# The outward shift of the neighbours and density of states near the Fermi level of point defects in crystals that contain platinum

The table lists the outward shift of the neighbours and density of states near the Fermi level of 20 point defects in crystals that contain platinum. All values were calculated with PBE in the unnamed code.

| crystal | crystal structure | defect | mean outward shift of neighbours (Å) | DOS within 0.4 eV of the Fermi level (states/eV per atom) |
|---|---|---|---|---|
| Be12Pt | I4/mmm | Be vacancy (site 1 of 3), cell of 51 atoms | −0.01 | 0.147 |
| Pt8Si5Ge3 | Pm | Ge vacancy (next to 2 Ge and 6 Pt), cell of 31 atoms | −0.03 | 0.268 |
| PdPtSiGe | Pmc2_1 | Pt-on-Pd antisite, cell of 32 atoms | 0.00 | 0.279 |
| Ni5Pt3Si8 | Pm | Si vacancy (site 1 of 8), cell of 31 atoms | 0.03 | 0.302 |
| Pd3PtGe4 | Pm | Ge-on-Pt antisite, cell of 32 atoms | 0.05 | 0.344 |
| PtTe2 | CdI2 type | Pt-on-Te antisite, cell of 27 atoms | −0.14 | 0.364 |
| Pt3Te4Se2 | Cm | Se vacancy (site 2 of 2), cell of 26 atoms | 0.11 | 0.374 |
| Pt4SiGe | Cmmm | Pt-on-Si antisite, cell of 24 atoms | 0.12 | 0.395 |
| GaHg2PtPb2 | R-3m | Pt vacancy, cell of 23 atoms | −0.06 | 0.420 |
| HfPtBi | I4mm | Pt-on-Bi antisite, cell of 27 atoms | −0.03 | 0.434 |
| BaSrPt2Sb6 | Amm2 | Sb vacancy (site 2 of 3), cell of 29 atoms | −0.02 | 0.459 |
| PtBi2 | P31m | Bi vacancy (site 3 of 3), cell of 26 atoms | 0.09 | 0.465 |
| Cd2PdPt | C2/m | Cd vacancy, cell of 35 atoms | −0.07 | 0.477 |
| Ti4NiPt3Si8 | Pm | Si vacancy (next to 4 Pt and 2 Ti), cell of 31 atoms | 0.03 | 0.618 |
| Fe3CoNi3Pt5 | P2/m | Pt-on-Ni antisite (next to 1 Co, 4 Fe and 7 Pt), cell of 24 atoms | 0.04 | 0.857 |
| Mn5Pt2Re | P4/mmm | Pt vacancy (next to 12 Mn), cell of 31 atoms | −0.02 | 0.917 |
| PtRu2 | Immm | Pt-on-Ru antisite, cell of 27 atoms | 0.03 | 0.955 |
| FePt | R-3m | Fe vacancy, cell of 31 atoms | −0.01 | 0.961 |
| TiPt | Pmma | Pt vacancy, cell of 31 atoms | −0.03 | 1.057 |
| Pt3Ru5 | Pmm2 | Ru vacancy (site 4 of 5), cell of 31 atoms | −0.01 | 1.195 |

The range of the density of states near the Fermi level runs from 0.147 states/eV per atom for the Be vacancy in Be12Pt to 1.195 states/eV per atom for the Ru vacancy in Pt3Ru5. The outward shift of the neighbours does not follow the density of states near the Fermi level in any clear way. Neither rises nor falls with the other.